Computed minimum direct gaps for crystals of space group P3m1

For 8 crystals of space group P3m1, we calculated the minimum direct gaps with PBE, using CP2K. The results are collected in the table below. All structures were taken from an earlier relaxation with PBEsol. Unlike the calculated values, the mean atomic mass comes from the formula rather than from the calculations.

```
crystal,minimum direct gap (eV),mean atomic mass (u)
AlGaIn2N4,0.42,48
AlBP2,1.28,25
Al2GaAs2P,1.40,51
SiGe2PbO8,1.40,42
ScGaN2,2.32,36
YAl5N6,2.65,26
Si2SnCO8,2.66,26
La3LuO6,4.03,69
```

Comparing the mean atomic mass with the minimum direct gap, no clear trend emerges across these crystals. Looking at the minimum direct gap, the largest value belongs to La3LuO6 (4.03 eV) and the smallest to AlGaIn2N4 (0.42 eV).